This table gives calculated values of band gaps for 14 crystals of four elements. The calculations were done with G0W0@PBE in VASP 6.6.1. A separate method, PBEsol, was used to relax the crystal structures before these calculations were run. The mean atomic mass in the table is not a result of the calculations. It follows directly from the chemical formula.

```
crystal,mean atomic mass (u),band gap (eV)
La2YScO6 (Amm2),50.77,4.85
Sc2AlGaN4 (P3m1),30.33,3.57
Mg2SiSnO6 (R3),29.14,5.74
Rb2TaNbO6 (Fm-3m),54.08,2.59
HfGeSn2N4 (Cm),68.07,1.73
LaAlGa2O6 (R3),40.13,4.79
Na2MoSnO6 (R-3),35.66,3.66
MgZnHgS3 (P3m1),64.41,1.58
MgTiB2O6 (R-3),18.98,5.09
MgPbSeS (R3m),85.63,1.30
NaBiTeSe (P3m1),109.64,1.16
Al2GaB3N6 (P31m),20.01,5.43
CsMgAgSe2 (P-4m2),84.61,1.01
BaTi2PbO6 (Fm-3m),53.63,3.18
```

The band gap ranges from 1.01 eV for CsMgAgSe2 up to 5.74 eV for Mg2SiSnO6. There is a tendency here: the larger the band gap, the lower the mean atomic mass. It does not hold for every pair.

Compared with Sc2AlGaN4, La2YScO6 has the larger band gap (4.85 eV against 3.57 eV), yet its mean atomic mass of 50.77 u is higher than the 30.33 u of Sc2AlGaN4. Averaged over the 3 crystals that contain selenium, the band gap is 1.16 eV, compared with 3.84 eV for the remaining crystals.